### The density of states near the Fermi level, lattice parameter a and density of crystals of space group P4/mmm that contain tungsten

The table below lists the density of states near the Fermi level, lattice parameter a and density of 6 crystals of space group P4/mmm that contain tungsten, calculated with revTPSS in VASP 6.6.1. The mean atomic mass in the table is not a calculated result but follows directly from the chemical formula.

```
crystal,mean atomic mass (u),DOS within 0.2 eV of the Fermi level (states/eV per atom),a (Å),density (g/cm³)
NbAl6W,54.83,0.401,3.81,6.0
TiNbAl5W,57.44,0.503,3.91,6.1
Al5W3,85.80,0.570,3.80,9.5
TaWN2,98.20,0.527,3.09,15.6
TiRu5W4,128.86,0.839,2.84,14.8
TaRu3W4,152.44,0.876,2.77,16.8
```

Crystals with a higher mean atomic mass tend to have a smaller lattice parameter a. The comparison of TiNbAl5W with NbAl6W departs from the trend: the mean atomic mass is 57.44 u for TiNbAl5W and 54.83 u for NbAl6W, but the lattice parameter a is 3.91 Å and 3.81 Å, so TiNbAl5W has the larger value. Of all entries, TiNbAl5W shows the largest lattice parameter a and TaRu3W4 the smallest, with values of 3.91 Å and 2.77 Å.